Table of change in volume per atom and maximum gap near the Fermi level for point defects in crystals that contain phosphorus

The table below lists the change in volume per atom and maximum gap near the Fermi level of 17 point defects in crystals that contain phosphorus. All values were calculated with PBEsol in the unnamed code.

| crystal | crystal structure | defect | change in volume (%) | max. gap near the Fermi level (eV) |
|---|---|---|---|---|
| CuPN2 | I-42d | Ga-doped, cell of 32 atoms | 2.4 | 1.941 |
| AuPO4 | C2/c | 12.5% Se | 13.4 | 1.867 |
| ZnSiP2 | I-42d | Hg-doped, cell of 40 atoms | 1.1 | 1.184 |
| AlGa4InP6 | R3 | Si-doped, cell of 24 atoms | −0.6 | 1.157 |
| Ga5AsP4 | Cm | Ge-doped, cell of 30 atoms | 0.4 | 1.140 |
| GaP | zinc blende | 6.25% Bi | 2.8 | 1.059 |
| ZnP2 | Pna2_1 | Sb-doped, cell of 24 atoms | 2.9 | 1.007 |
| AlGaIn2P4 | Cm | 25% Si, −2% biaxial strain in the (001) plane | −1.6 | 0.963 |
| MgGeP2 | I-42d | 25% Ag | −1.5 | 0.940 |
| Al2In5P7 | R3m | Hg-doped, cell of 42 atoms | 0.7 | 0.908 |
| Al3Sb2P | Imm2 | Hg-doped, cell of 30 atoms | 0.8 | 0.892 |
| AlIn3P4 | P-42m | Pb-doped, −2.4% biaxial strain in the (001) plane, cell of 32 atoms | 2.0 | 0.594 |
| Al3In5As4P4 | Cm | Sn-doped, cell of 32 atoms | 0.4 | 0.516 |
| CdP2 | Pna2_1 | Pb-doped, cell of 24 atoms | 3.7 | 0.502 |
| AlIn5AsP5 | P3m1 | Ga-doped, cell of 48 atoms | 0.0 | 0.395 |
| AlIn4As2P3 | R3m | 6.25% Zn | −1.5 | 0.354 |
| InP | zinc blende | Sn-doped, cell of 32 atoms | 2.0 | 0.242 |

Of the crystals listed, AuPO4 with 12.5% Se has the largest change in volume per atom, at 13.4 %, and AlGaIn2P4 with 25% Si has the smallest change in volume per atom, at −1.6 %. Knowing the maximum gap near the Fermi level of a crystal here tells one little about its change in volume per atom.